Entropy at 298 K, density of states near the Fermi level and heat capacity at 300 K: calculated values for crystals that contain yttrium

For 6 crystals that contain yttrium, the entropy at 298 K, density of states near the Fermi level and heat capacity at 300 K were calculated with PBEsol in VASP. The results are listed in the table below.

| crystal | structure | entropy at 298 K (J/(K·mol of atoms)) | DOS within 0.2 eV of the Fermi level (states/eV per atom) | isobaric heat capacity at 300 K (J/(K·mol of atoms)) |
|---|---|---|---|---|
| YP | rock salt | 28 | 0.11 | 23 |
| Y3SnC | Pm-3m | 33 | 0.43 | 23 |
| YCo3B2 | P6/mmm | 22 | 0.56 | 21 |
| YRh3B | Pm-3m | 29 | 0.68 | 22 |
| YGa | Cmcm | 38 | 0.86 | 25 |
| YCd | CsCl type | 46 | 1.14 | 26 |

The density of states near the Fermi level is highest for YCd (1.14 states/eV per atom) and lowest for YP (0.11 states/eV per atom). Crystals with a higher entropy at 298 K tend to have a higher density of states near the Fermi level. YP and YCo3B2 run against this tendency. Although the entropy at 298 K of YP is higher, 28 J/(K·mol of atoms) as against 22 J/(K·mol of atoms), its density of states near the Fermi level (0.11 states/eV per atom) is lower than that of YCo3B2 (0.56 states/eV per atom).